### Mean nearest-neighbour distance and lattice parameter c of crystals of space group I-42m that contain sulfur

Here we have 10 crystals of space group I-42m that contain sulfur, and for each one the mean nearest-neighbour distance and lattice parameter c were calculated with vdW-DF3-opt2, using Quantum ESPRESSO.

| crystal | mean nearest-neighbour distance (Å) | c (Å) |
|---|---|---|
| BeAg2GeS4 | 2.2456 | 12.2214 |
| GaCd2AgS4 | 2.3897 | 11.0965 |
| BeAg2SnS4 | 2.2667 | 12.1364 |
| Zn2GaAgS4 | 2.3344 | 10.6763 |
| MgCu2SnS4 | 2.3424 | 10.8319 |
| Cu2ZnSnS4 | 2.3208 | 10.8589 |
| HfBeAg2S4 | 2.2626 | 11.4824 |
| BeAg2PbS4 | 2.2697 | 11.7154 |
| Mg2GaAgS4 | 2.3657 | 10.7734 |
| CdCu2SnS4 | 2.3527 | 10.9107 |

If you sort by mean nearest-neighbour distance, the lattice parameters c tend to drop as you go, so a larger mean nearest-neighbour distance mostly goes with a smaller lattice parameter c. Compare GaCd2AgS4 with Zn2GaAgS4. The mean nearest-neighbour distance is larger for GaCd2AgS4 (2.3897 Å against 2.3344 Å), but the lattice parameter c of GaCd2AgS4 is larger (11.0965 Å against 10.6763 Å). GaCd2AgS4 comes out with the largest mean nearest-neighbour distance in the table, 2.3897 Å, while BeAg2GeS4 has the smallest, 2.2456 Å. In BeAg2GeS4 2.2456 Å, BeAg2SnS4 2.2667 Å, BeAg2PbS4 2.2697 Å, one element steps down its group while the rest stay put, and each step raises the mean nearest-neighbour distance.

Some of these crystals exist only on paper, and calculations of this kind don't show whether all of them can be made.